Calculated volume per atom and density for crystals that contain silver

The volume per atom and density below were calculated for 15 crystals that contain silver with PBE, using the unnamed plane-wave code. The mean atomic mass follows from the formula alone and was not calculated.

| crystal | structure | volume per atom (Å³) | mean atomic mass (u) | density (g/cm³) |
|---|---|---|---|---|
| AgIr2 | P6/mmm | 15.7 | 164.1 | 17.4 |
| Ag4W3 | Pm-3m | 21.4 | 140.4 | 10.9 |
| CsAg2 | P4/nmm | 33.2 | 116.2 | 5.8 |
| CsAgAs | P-6m2 | 33.8 | 105.2 | 5.2 |
| Ag9Ru7 | Amm2 | 15.9 | 104.9 | 10.9 |
| Cu5AgOs2 | P1 | 13.4 | 100.8 | 12.4 |
| ZnAg2 | cubic Laves | 19.3 | 93.7 | 8.1 |
| K2In2Ag3 | P-6m2 | 36.5 | 90.2 | 4.1 |
| RbAgBr2 | P4/mmm | 33.7 | 88.3 | 4.3 |
| AgAs2 | I4/mmm | 20.7 | 85.9 | 6.9 |
| AgCl | wurtzite | 27.8 | 71.7 | 4.3 |
| AgRuS2 | P-4m2 | 20.9 | 68.3 | 5.4 |
| ZrAg2N2 | P-3m1 | 14.2 | 67.0 | 7.9 |
| K4Ag | Pm-3m | 82.1 | 52.9 | 1.1 |
| AgO2 | Pnnm | 13.2 | 46.6 | 5.9 |

The largest volume per atom belongs to K4Ag at 82.1 Å³, the smallest volume per atom to AgO2 at 13.2 Å³. A larger volume per atom tends to go with a lower density. Compare Ag4W3 and AgO2: the volume per atom of Ag4W3 is larger (21.4 Å³ against 13.2 Å³), but its density is higher (10.9 g/cm³ against 5.9 g/cm³). The higher density of Ag4W3 comes from its heavier atoms: the mean atomic mass is 140.4 u, against 46.6 u for AgO2. This outweighs its larger volume per atom.